We consider here 8 crystals that contain gold, whose density and volume per atom were computed with PBE in SIESTA and are listed in the table that follows.

| crystal | density (g/cm³) | volume per atom (Å³) |
|---|---|---|
| Cs2Au2Br3Cl3 (Fmm2) | 4.9 | 33.940 |
| Ca3Au (Pnma) | 4.0 | 32.624 |
| Cu2AgAuSn4 (P3m1) | 8.7 | 21.674 |
| InCu2AgAu2 (I4mm) | 11.4 | 18.072 |
| AuPt (Cmme) | 19.2 | 16.956 |
| AuPt (Cmmm) | 19.2 | 16.954 |
| Au4C3 (R-3m) | 13.1 | 14.890 |
| AlAuO2 (P6_3/mmc) | 9.2 | 11.579 |

- On the whole, crystals with a higher density have a smaller volume per atom, though the tendency is not without exceptions.
- Compare AuPt (Cmme) with AlAuO2: the density is higher for AuPt (Cmme) (19.2 g/cm³, against 9.2 g/cm³), whereas the volume per atom is larger (16.956 Å³, against 11.579 Å³).
- Why should AuPt (Cmme) be denser than AlAuO2 when each of its atoms takes up more space? The answer is the mean atomic mass, 196.03 u for AuPt (Cmme) as against 63.99 u, which more than offsets the larger volume.
- The volume per atom ranges from 11.579 Å³ for AlAuO2 to 33.940 Å³ for Cs2Au2Br3Cl3.

With PBE, calculated volumes are generally a little larger than measured ones, and the densities correspondingly a little smaller. The calculations leave open whether every crystal considered here can be produced, and certain of them are known only as hypothetical structures.